The table holds calculated volume per atom and density of 19 crystals that contain titanium. Method: vdW-DF-cx. Program: SIESTA. The mean atomic mass comes from the formula, not from the calculations.

```
crystal     structure  volume per atom (Å³)  mean atomic mass (u)  density (g/cm³)
TiVSi2           Cmmm                  13.6                    39             4.72
TiNbGe           P3m1                  17.2                    71             6.85
TiPtSe4          P2/m                  21.7                    93             7.14
Sr2TiTaO6      P4/mmm                  12.5                    50             6.64
TiTaSi2          Cmmm                  15.2                    71             7.80
TiSnF8           Cmmm                  13.1                    32             4.05
TiPbSeO2       P4/mmm                  16.4                    73             7.42
TiPbSb2           R3m                  35.8                   125             5.78
TiNbSi2          Cmmm                  15.2                    49             5.39
BaTiO3            R3m                  12.9                    47             6.01
Ti3Al2W3C4       P3m1                  12.2                    66             9.06
Ba2TiNbO6      P4/mmm                  13.2                    51             6.42
Hf2TiS6         P-3m1                  20.6                    66             5.34
Ba2HfTiO6      P4/mmm                  13.6                    60             7.30
TiTaPb2O6      P4/mmm                  12.8                    74             9.57
ZrTiSn2Se8       P2/m                  25.4                    84             5.49
HfTi3N4Cl4       Cmm2                  17.4                    43             4.15
Ti3SnN4Cl4       Cmm2                  17.5                    38             3.64
TiO2           rutile                  10.4                    27             4.23
```

- Sorted by mean atomic mass, the crystals show a mostly rising density. A crystal with a higher mean atomic mass usually has a higher density.
- TiPbSb2 and Ti3Al2W3C4 break the trend. The mean atomic mass is higher for TiPbSb2 (125 u) than for Ti3Al2W3C4 (66 u). The density is lower for TiPbSb2 (5.78 g/cm³) than for Ti3Al2W3C4 (9.06 g/cm³).
- Volume per atom: 35.8 Å³ for TiPbSb2, 12.2 Å³ for Ti3Al2W3C4. This difference outweighs the heavier atoms of TiPbSb2. So TiPbSb2 is less dense. Density is mean atomic mass over volume per atom.
- ZrTiSn2Se8 and Ba2HfTiO6 likewise do not follow the tendency. For ZrTiSn2Se8, the mean atomic mass is 84 u. For Ba2HfTiO6, it is 60 u. The density is 5.49 g/cm³ for ZrTiSn2Se8 and 7.30 g/cm³ for Ba2HfTiO6. So ZrTiSn2Se8 has the higher mean atomic mass, but its density is lower.
- Density is mean atomic mass divided by volume per atom. For ZrTiSn2Se8 the mean atomic mass is higher than for Ba2HfTiO6. But the volume per atom is 25.4 Å³ against 13.6 Å³. The larger volume makes ZrTiSn2Se8 the less dense crystal.
- The density is highest for TiTaPb2O6 (9.57 g/cm³) and lowest for Ti3SnN4Cl4 (3.64 g/cm³).